The table lists 12 crystals that contain arsenic together with their mean nearest-neighbour distance and formation energy, as calculated with MACE-MPA-0+D3(BJ) in MACE. The mean atomic mass needs no calculation, since the formula fixes it.

```
crystal      structure  mean nearest-neighbour distance (Å)  formation energy (eV/atom)  mean atomic mass (u)
Li3AsO4           Pnma                                1.804                     -2.1174                 19.97
CaAs2O6          P-31m                                1.916                     -2.0276                 31.77
Nb2PbAs2O9      I4/mmm                                2.016                     -1.9222                 49.06
CsAsO2            Pbcm                                2.079                     -1.6827                 59.96
Ga4As2PN           I-4                                2.159                     -0.2935                 59.21
Al4As3P          P-43m                                2.403                     -0.4611                 45.46
LiBeAs          P4/nmm                                2.404                     -0.5016                 30.29
Ga4SbAsP2        P-42m                                2.422                     -0.2752                 67.19
Ga2In2AsP3         R3m                                2.446                     -0.2414                 67.12
In6SbAs2P3        P3m1                                2.592                     -0.1332                 87.79
GaIn4Sb3As2         Cm                                2.638                     -0.1017                104.41
Ga2In2Sb3As        R3m                                2.659                     -0.0975                101.16
```

Of the crystals in the table, Ga2In2Sb3As has the largest mean nearest-neighbour distance, at 2.659 Å, and Li3AsO4 the smallest, at 1.804 Å. As a rough rule here, the higher the formation energy, the larger the mean nearest-neighbour distance. A case that breaks the pattern is Ga4As2PN next to LiBeAs. Its formation energy is higher, -0.2935 eV/atom compared with -0.5016 eV/atom, and still its mean nearest-neighbour distance is smaller, 2.159 Å compared with 2.404 Å.

Calculations of this kind don't show whether all of these crystals can be made, and some of them exist only on paper.